Every value in the table below is a calculated one: SevenNet was used with SevenNet-0 to obtain the elastic constant C11, Young's modulus, longitudinal speed of sound and transverse speed of sound of 7 crystals that contain silicon.

| crystal | structure | C11 (GPa) | Young's modulus (GPa) | longitudinal speed of sound (km/s) | transverse speed of sound (km/s) |
|---|---|---|---|---|---|
| Si5Sn3 | R3 | 59.31 | 32.13 | 3.78 | 1.62 |
| HfNiSi | half-Heusler | 226.85 | 122.99 | 4.85 | 2.24 |
| SiGeSn2O8 | I-4 | 331.01 | 119.96 | 6.21 | 2.65 |
| SnSiO4 | F-43m | 118.50 | 66.09 | 7.23 | 3.05 |
| Si5Ge3 | P-43m | 119.88 | 93.51 | 6.04 | 3.22 |
| Zr2SiSnO8 | I-4m2 | 306.09 | 162.28 | 7.22 | 3.45 |
| MgSiO3 | R-3 | 409.96 | 274.36 | 9.45 | 5.47 |

As a rule, though not without exceptions, the crystals whose elastic constant C11 is higher also have a higher Young's modulus. Not every pair follows this pattern. Compare SiGeSn2O8 and HfNiSi: SiGeSn2O8 has the higher elastic constant C11, 331.01 GPa to 226.85 GPa, and still its Young's modulus, 119.96 GPa, is lower than the 122.99 GPa of HfNiSi.